Crystals of space group P4/mmm, calculated elastic constant C12, Young's modulus and elastic constant C11

The table below lists the elastic constant C12, Young's modulus and elastic constant C11 of 6 crystals of space group P4/mmm, calculated with vdW-DF-C09 in SIESTA.

| crystal | C12 (GPa) | Young's modulus (GPa) | C11 (GPa) |
|---|---|---|---|
| RbTlH2 | 4.4 | 30.7 | 58 |
| YH2F | 4.0 | 52.2 | 103 |
| Ca2SO | 49.5 | 131.6 | 147 |
| AgAu | 87.1 | 97.3 | 210 |
| HfTiPb2O6 | 135.3 | 249.4 | 317 |
| Ni2CN | 277.6 | 212.0 | 403 |

Crystals with a higher elastic constant C12 mostly had a higher elastic constant C11 as well, though not in every case. The trend did not hold for RbTlH2 and YH2F: RbTlH2 had the higher elastic constant C12 (4.4 GPa, against 4.0 GPa for YH2F), but its elastic constant C11, 58 GPa, was lower than that of YH2F, 103 GPa. Of the crystals in the table, Ni2CN had the highest elastic constant C12 (277.6 GPa) and YH2F the lowest elastic constant C12 (4.0 GPa).